A comparison of band gap, mean nearest-neighbour distance and work function among films with (11-20) faces

The entries of the following table give the band gap, mean nearest-neighbour distance and work function of 11 films with (11-20) faces, as computed with PBEsol in GPAW.

```
crystal,crystal structure,film,band gap (eV),mean nearest-neighbour distance (Å),work function (eV)
Tl(11-20),hcp,5.2 Å,0.00,3.34,3.825
InSb2P3(11-20),P-6m2,4.6 Å,0.00,2.57,4.654
Ta2C(11-20),CdI2 type,4.6 Å,0.00,2.10,3.727
Al3NiPt(11-20),P3m1,8.2 Å,0.00,2.45,4.763
CaCdSi4(11-20),–,"8 Å, Cd at the surface",0.00,2.62,4.849
PbS(11-20),NiAs type,10.2 Å,0.00,2.84,4.265
NbGaC2(11-20),P-3m1,8.8 Å,0.00,2.01,4.291
Nb2WB6(11-20),–,"9 Å, W at the surface",0.00,1.98,5.373
Si3SnC4(11-20),P3m1,4.8 Å,0.00,1.86,5.031
BaSi2(11-20),P6/mmm,6.1 Å,0.00,2.74,3.247
TaB2(11-20),P6/mmm,6.2 Å,0.00,1.97,4.880
```

The mean nearest-neighbour distance ranges from 1.86 Å for Si3SnC4(11-20) to 3.34 Å for Tl(11-20). Sorting the crystals by mean nearest-neighbour distance reveals a general tendency for the work function to be smaller where the mean nearest-neighbour distance is larger. The trend does not hold for every pair. For CaCdSi4(11-20) the mean nearest-neighbour distance is 2.62 Å, larger than the 2.10 Å of Ta2C(11-20), but the work function of CaCdSi4(11-20) is 4.849 eV, which is larger than the 3.727 eV found for Ta2C(11-20). The same kind of departure appears for Tl(11-20) and BaSi2(11-20). The mean nearest-neighbour distance is larger for Tl(11-20) than for BaSi2(11-20) (3.34 Å and 2.74 Å), and yet the work function of Tl(11-20) is larger (3.825 eV, compared with 3.247 eV). Comparing NbGaC2(11-20) with Nb2WB6(11-20) is instructive here: their mean nearest-neighbour distance differs only slightly, 2.01 Å against 1.98 Å, while their work function is clearly different, 4.291 eV against 5.373 eV.